The table lists the band gaps of 14 crystals that contain silicon, calculated with PBE+D3(BJ) in GPAW 26.7.0. The calculations used structures previously relaxed with PBE. The mean atomic mass follows from the formula alone and was not calculated.

```
crystal     structure  band gap (eV)  mean atomic mass (u)
Si3GeC2         I-4m2           0.00                 30.15
Mg3ZnSi4N8         P1           3.60                 22.67
K2CdSiSe4         I-4           1.90                 66.82
BeSiN2          I-42d           3.55                 16.28
Zn3SiO5           R3m           1.05                 33.80
SiO2           C222_1           5.56                 20.03
Ga2SiGeO7          Cm           2.33                 32.01
Si2CO6           C222           5.94                 18.24
MgSiN2          I-42d           3.47                 20.10
SrAlCdSi2        P3m1           0.00                 56.64
SiC              P3m1           1.78                 20.05
SiO2           P3_221           5.78                 20.03
Si5GeSb8           Pm           0.00                 84.80
SiGeN2O            Cc           3.64                 28.95
```

Crystals with a larger band gap tend to have a lower mean atomic mass. K2CdSiSe4 and Si3GeC2 run counter to this trend. The band gap is 1.90 eV for K2CdSiSe4 and 0.00 eV for Si3GeC2, whereas the mean atomic mass is 66.82 u and 30.15 u, so that the mean atomic mass of K2CdSiSe4 is higher despite its larger band gap. The 6 crystals that contain oxygen have a mean band gap of 4.05 eV, the others one of 1.79 eV. Calculations of this kind do not establish whether all of these crystals can be made, and some of them exist only on paper.